The band gaps given here for 9 crystals of space group P321 that contain oxygen are calculated values, obtained with PBE in GPAW. Before the present calculations, all structures had been relaxed using PBEsol. Unlike the other columns, the mean atomic mass is derived directly from the formula rather than calculated.

```
crystal,mean atomic mass (u),band gap (eV)
Si2GeSnO8,31,2.94
Na2TeO3,37,3.04
LiAg2O6,35,0.00
SiGeO4,27,3.68
Zr3Hf3O2,105,0.00
Na2SeO3,29,4.08
TiSiO4,23,3.45
SnSiO4,35,2.33
ZrSiO4,31,4.62
```

Averaged over the 5 crystals that contain silicon, the band gap is 3.40 eV, compared with 1.78 eV for the rest of the table. In most cases, the mean atomic mass is lower where the band gap is larger. One departure is seen for ZrSiO4, whose band gap of 4.62 eV is larger than the 3.45 eV of TiSiO4, while its mean atomic mass of 31 u is higher than the 23 u of TiSiO4.